Calculated Young's modulus and longitudinal speed of sound of crystals that contain phosphorus

Calculations with r2SCAN in the unnamed plane-wave code give the Young's modulus and longitudinal speed of sound of the 10 crystals that contain phosphorus listed below.

| crystal | Young's modulus (GPa) | longitudinal speed of sound (km/s) |
|---|---|---|
| Al3PN2 (P3m1) | 188.5 | 9.010 |
| CdAsP (I2_12_12_1) | 64.2 | 4.005 |
| In5As2P3 (I-4m2) | 82.2 | 4.589 |
| Al5AsP3N (Imm2) | 141.2 | 7.796 |
| AlP (zinc blende) | 130.0 | 8.249 |
| WPN (P3m1) | 388.5 | 6.733 |
| Ga4SbAsP2 (Cm) | 116.7 | 5.270 |
| Al2Ga2As3P (Fmm2) | 119.7 | 5.811 |
| AlGaSbP (P222_1) | 104.0 | 5.410 |
| AlGaAsP (I2_12_12_1) | 124.9 | 6.168 |

WPN has the highest Young's modulus in the table, 388.5 GPa, and CdAsP has the lowest, at 64.2 GPa. In general, the Young's modulus is higher where the longitudinal speed of sound is higher, though not in every case. Compare AlP with WPN: a higher longitudinal speed of sound for AlP (8.249 km/s against 6.733 km/s) comes with a lower Young's modulus (130.0 GPa against 388.5 GPa).